Table of computed density of states near the Fermi level and Fermi velocity for crystals of two elements

We compute the density of states near the Fermi level and Fermi velocity of 7 crystals of two elements with PBE+D3(BJ), using GPAW, and collect the results in the table below. The geometries stem from an earlier relaxation at the PBEsol level. The mean atomic mass column reflects the composition only and is not a result of the calculations.

| crystal | DOS within 0.2 eV of the Fermi level (states/eV per atom) | mean atomic mass (u) | mean Fermi velocity (×10⁵ m/s) |
|---|---|---|---|
| LiAl (P4/mmm) | 0.26 | 17.0 | 10.95 |
| LiZn (CsCl type) | 0.30 | 36.2 | 10.80 |
| CsO2 (I4/mmm) | 2.12 | 55.0 | 0.96 |
| LiCd (CsCl type) | 0.31 | 59.7 | 11.17 |
| LiIn (CsCl type) | 0.29 | 60.9 | 12.43 |
| Ba3Sr (Fm-3m) | 1.44 | 124.9 | 2.65 |
| AuBi3 (P4/mmm) | 0.47 | 206.0 | 10.86 |

With 12.43 ×10⁵ m/s, LiIn reaches the highest Fermi velocity of the set. CsO2 marks the other end with 0.96 ×10⁵ m/s. A higher Fermi velocity mostly goes with a lower density of states near the Fermi level in this set.

The trend does not hold for LiCd and LiAl. Although the Fermi velocity of LiCd is higher (11.17 ×10⁵ m/s against 10.95 ×10⁵ m/s), its density of states near the Fermi level is higher (0.31 states/eV per atom against 0.26 states/eV per atom). Averaged over the 4 crystals that contain lithium, the Fermi velocity is 11.34 ×10⁵ m/s. The other crystals give a mean of 4.82 ×10⁵ m/s.